I've put the densities of states near the Fermi level of 9 crystals of space group Pm that contain tin into the table below. The figures come from PBEsol calculations run in FLEUR MaX-R8.1. I should mention that the crystal structures were relaxed beforehand with r2SCAN, not with the method used here. Unlike the other values, the mean atomic mass does not depend on the calculations, only on the formula.

```
crystal        DOS within 0.2 eV of the Fermi level (states/eV per atom)  mean atomic mass (u)
Cu5PdSn2                                                           0.310                 82.70
Nb3Pt3Si2GeSn                                                      0.442                111.15
In2Ag2Au3Sn3                                                       0.396                139.24
Ni3Cu3Sn2                                                          0.497                 75.52
NiCuAg4Sn2                                                         0.362                 98.89
Ni3Au3Sn2                                                          0.516                125.55
Ni4SiSn3                                                           0.325                 77.37
Nb3Co3Si2GeSn                                                      0.848                 70.30
Ni3Ag3Sn2                                                          0.527                 92.14
```

The density of states near the Fermi level ranges from 0.310 states/eV per atom for Cu5PdSn2 up to 0.848 states/eV per atom for Nb3Co3Si2GeSn. Comparing density of states near the Fermi level with mean atomic mass across these crystals, I find no recognisable pattern. In Ni3Cu3Sn2 0.497 states/eV per atom, Ni3Ag3Sn2 0.527 states/eV per atom, Ni3Au3Sn2 0.516 states/eV per atom, with only one element going down the group, the density of states near the Fermi level goes up and down rather than following a steady trend.